## Calculated surface energy and mean nearest-neighbour distance of films that contain zinc

Each of the 17 films that contain zinc in the table has its surface energy and mean nearest-neighbour distance from a calculation with Stillinger-Weber, run in LAMMPS.

```
crystal              crystal structure    film  surface energy (J/m²)  mean nearest-neighbour distance (Å)
HgZnTe2(110)                     I-42d  13.4 Å                  0.560                                 2.68
Zn2Cd3Te3S2(11-20)                 R3m   8.5 Å                  0.635                                 2.56
Zn3Cd2Te3Se2(11-20)                R3m   8.7 Å                  0.685                                 2.58
ZnTe(11-20)                   wurtzite   6.4 Å                  0.720                                 2.64
Zn3Te2Se(11-20)                   P3m1   8.4 Å                  0.750                                 2.55
ZnCd2TeSe2(11-20)                 P3m1   8.8 Å                  0.759                                 2.57
Zn2Cd3TeSe4(010)                    Cm   8.6 Å                  0.783                                 2.54
Zn3Cd2TeSe4(100)                  Imm2   8.5 Å                  0.784                                 2.52
Zn5Te2Se2S(11-20)                  R3m   8.3 Å                  0.806                                 2.47
ZnCdSe2(11-20)                     R3m  10.3 Å                  0.828                                 2.49
ZnSe(110)                  zinc blende   8.1 Å                  0.950                                 2.45
ZnCd2S3(100)                        C2   6.0 Å                  1.002                                 2.42
CdZnS2(11-20)                      R3m   5.9 Å                  1.019                                 2.39
Zn4HgS5(11-20)                     R3m   7.7 Å                  1.041                                 2.36
Zn4CdS5(11-20)                     R3m   7.7 Å                  1.106                                 2.35
Zn3SeS2(010)                      Imm2  11.6 Å                  1.144                                 2.37
ZnS(110)                   zinc blende  15.4 Å                  1.192                                 2.34
```

In general, the surface energy is lower where the mean nearest-neighbour distance is larger, though not in every case. ZnTe(11-20) and Zn2Cd3Te3S2(11-20) go against the tendency. With 2.64 Å against 2.56 Å, the mean nearest-neighbour distance of ZnTe(11-20) is larger, while its surface energy, 0.720 J/m², is higher than that of Zn2Cd3Te3S2(11-20), 0.635 J/m². ZnS(110) has the highest surface energy in the table, 1.192 J/m², and HgZnTe2(110) has the lowest, at 0.560 J/m².